Calculated mean nearest-neighbour distance, elastic constant C44 and Poisson's ratio of crystals that contain silicon

This table contains calculated mean nearest-neighbour distance, elastic constant C44 and Poisson's ratio for 8 crystals that contain silicon. Method: MACE-MPA-0. Code: MACE 0.3.16.

```
crystal	structure	mean nearest-neighbour distance (Å)	C44 (GPa)	Poisson's ratio
LiInSi	half-Heusler	2.7081	29.1	0.28
Si6GeSn	P-42m	2.4232	45.1	0.29
Co3RhSi4	R3	2.3367	118.0	0.29
TiSiO4	I-4m2	1.8158	101.4	0.31
RuMoSiC	P3m1	2.2519	66.8	0.33
HfTiSiGeO8	I-4m2	1.7574	70.8	0.35
Zn4SiGeO8	I-4	1.7942	60.5	0.35
TaVSiC	R3m	2.2226	27.9	0.38
```

The Poisson's ratio ranges from 0.28 for LiInSi to 0.38 for TaVSiC. The table shows a broad inverse relation between mean nearest-neighbour distance and Poisson's ratio: a larger mean nearest-neighbour distance usually accompanies a lower Poisson's ratio. A deviation: TaVSiC has mean nearest-neighbour distance 2.2226 Å and Poisson's ratio 0.38, while HfTiSiGeO8 has mean nearest-neighbour distance 1.7574 Å and Poisson's ratio 0.35. Although the mean nearest-neighbour distance of TaVSiC is larger, its Poisson's ratio is higher.